The table lists the change in volume per atom and distance to the site's neighbours of 7 point defects in crystals that contain zinc, calculated with CHGNet 0.3.0+D3(BJ) in the chgnet package.

```
crystal    crystal structure                                          defect  change in volume (%)  mean distance to neighbours (Å)
ZnCd2Cl6               P-3m1                                        12.5% Ga                 -2.01                            2.431
ZnS                   P6_3mc                                        6.25% Ga                  0.47                            2.312
MgZnO2                Pmn2_1  12.5% N, +1% biaxial strain in the (001) plane                  0.56                            1.994
ZnCd2S3                 Imm2                      As-doped, cell of 30 atoms                  0.66                            2.489
Cu2ZnSnS4                I-4                      Bi-doped, cell of 40 atoms                  0.94                            2.641
ZnHgS2                  P3m1                                        4.17% Sb                  1.02                            2.622
Zn2TeSe                  R3m                                        14.3% Bi                  1.99                            2.705
```

The change in volume per atom ranges from -2.01 % for ZnCd2Cl6 with 12.5% Ga to 1.99 % for Zn2TeSe with 14.3% Bi. In most cases the change in volume per atom is larger where the distance to the site's neighbours is larger. For ZnCd2Cl6 with 12.5% Ga and MgZnO2 with 12.5% N the trend does not hold: ZnCd2Cl6 with 12.5% Ga has the larger distance to the site's neighbours (2.431 Å, 1.994 Å for MgZnO2 with 12.5% N), and its change in volume per atom of -2.01 % is smaller than the 0.56 % of MgZnO2 with 12.5% N.